Crystals that contain oxygen: calculated longitudinal speed of sound, transverse speed of sound, mean nearest-neighbour distance and Young's modulus

Using SevenNet 0.13.0 with SevenNet-0, we calculated the longitudinal speed of sound, transverse speed of sound, mean nearest-neighbour distance and Young's modulus of 20 crystals that contain oxygen, and the results are collected in the table.

```
crystal              longitudinal speed of sound (km/s)  transverse speed of sound (km/s)  mean nearest-neighbour distance (Å)  Young's modulus (GPa)
Ba3GeO (Pm-3m)                                    3.406                               1.8                                 2.96                   42.8
Hf3WO8 (P1)                                       4.931                               2.6                                 2.08                  174.3
LaLuTa2O8 (P-1)                                   4.959                               2.5                                 1.98                  145.6
Ti4Pb2ClO9F (Cm)                                  5.002                               2.5                                 2.02                   91.7
WTeO6 (R32)                                       5.180                               3.5                                 1.93                  174.3
ZrHfS3O (Amm2)                                    5.314                               2.8                                 2.32                  106.7
CdCoSn2O6 (R3)                                    5.360                               2.4                                 2.09                  107.7
LaLuGa2O6 (P4/mmm)                                5.570                               2.4                                 2.07                  128.7
Na2CrCoO4 (P-3m1)                                 5.592                               3.0                                 2.13                   98.6
Ge2N2O (Cmc2_1)                                   5.681                               3.5                                 1.80                  127.2
Hf2TiNbO8 (P1)                                    5.708                               3.1                                 2.04                  192.6
Ba2SrHf3O9 (P4/mmm)                               6.095                               3.5                                 2.26                  242.8
Sr2HfTiO6 (Amm2)                                  6.095                               3.4                                 2.09                  184.5
Ba2TiRuO6 (Fm-3m)                                 6.160                               3.3                                 2.18                  186.5
BaCaSn2O6 (Fm-3m)                                 6.418                               3.7                                 2.24                  204.1
MgHfTiO5 (Amm2)                                   6.469                               3.3                                 1.97                  157.1
YScGa2O6 (P-3m1)                                  7.165                               3.7                                 2.01                  185.0
Zn2SiSnO6 (P2_1/c)                                7.197                               3.9                                 1.89                  243.1
ZrTiNbO6 (P3m1)                                   7.490                               3.8                                 2.12                  223.6
TiAl2O5 (Cmcm)                                    9.005                               4.9                                 1.86                  220.5
```

At 4.9 km/s, the transverse speed of sound of TiAl2O5 is the highest listed. Ba3GeO sits at the other end with 1.8 km/s. As a rule, though not always, the entries with a higher longitudinal speed of sound also show a higher transverse speed of sound.

Consider Hf2TiNbO8 and WTeO6. Although the longitudinal speed of sound of Hf2TiNbO8 is higher (5.708 km/s against 5.180 km/s), its transverse speed of sound is lower: 3.1 km/s against 3.5 km/s. Also against the trend: CdCoSn2O6 has a higher longitudinal speed of sound than Hf3WO8 (5.360 km/s vs. 4.931 km/s) but a lower transverse speed of sound (2.4 km/s vs. 2.6 km/s).